Below are density of states near the Fermi level and Fermi velocity of 10 crystals of three elements. All values were calculated in FLEUR with LDA (VWN)+SOC. The structures used here were relaxed with PBEsol in advance.

\begin{tabular}{lrrr}
\hline
crystal & structure & DOS within 0.2 eV of the Fermi level (states/eV per atom) & mean Fermi velocity (×10⁵ m/s) \\
\hline
CdSnSe2 & P4/mmm & 0.20 & 7.2 \\
CdSnTe2 & P4/mmm & 0.26 & 6.3 \\
ZrInCu2 & Heusler & 0.33 & 6.8 \\
ScGaAg2 & Heusler & 0.37 & 6.4 \\
NbMoN2 & Pmm2 & 0.39 & 4.5 \\
ScInAg2 & Heusler & 0.39 & 6.1 \\
ScAlAg2 & Heusler & 0.41 & 6.0 \\
TiNi2Sn & Heusler & 0.65 & 3.1 \\
MgScAg2 & Heusler & 0.68 & 4.9 \\
ZrInNi2 & Heusler & 0.80 & 3.4 \\
\hline
\end{tabular}

- The density of states near the Fermi level is highest for ZrInNi2 (0.80 states/eV per atom) and lowest for CdSnSe2 (0.20 states/eV per atom).
- As the density of states near the Fermi level rises, the Fermi velocity mostly falls.
- ScAlAg2 is an exception: its density of states near the Fermi level is higher than that of NbMoN2 (0.41 states/eV per atom against 0.39 states/eV per atom), yet its Fermi velocity is higher (6.0 ×10⁵ m/s against 4.5 ×10⁵ m/s).
- With only one element changing down its group, the density of states near the Fermi level goes up and down: ScAlAg2 0.41 states/eV per atom, ScGaAg2 0.37 states/eV per atom, ScInAg2 0.39 states/eV per atom.